For 8 crystals of space group P4mm that contain oxygen, the band gaps were computed with revTPSS. The program used was VASP. The table summarises the results. The crystal structures used here had previously been relaxed with PBEsol. Only the mean atomic mass is not a calculated quantity here, as it follows from the formula.

```
crystal	mean atomic mass (u)	band gap (eV)
PbTiO3	60.61	1.706
SrCaTiSnO6	39.03	1.891
ZrTiPb2O6	64.95	2.424
Ca2ZrTiO6	31.52	3.185
TiSnPb2O6	67.70	1.749
CaZr3Pb2O9	58.14	2.588
CoBiO3	63.18	0.000
Li4ZrTiSi2O10	21.28	3.432
```

Among these crystals, the band gap is largest for Li4ZrTiSi2O10 and smallest for CoBiO3, with values of 3.432 eV and 0.000 eV respectively. The table suggests an inverse connection between mean atomic mass and band gap. Crystals with a higher mean atomic mass usually show a smaller band gap. The tendency does not hold for every pair. Compare ZrTiPb2O6 and PbTiO3: ZrTiPb2O6 has the higher mean atomic mass (64.95 u against 60.61 u), while its band gap is larger (2.424 eV against 1.706 eV). If we separate the 4 crystals that contain zirconium from the rest, we find an average band gap of 2.907 eV for this group and 1.337 eV for the remaining crystals.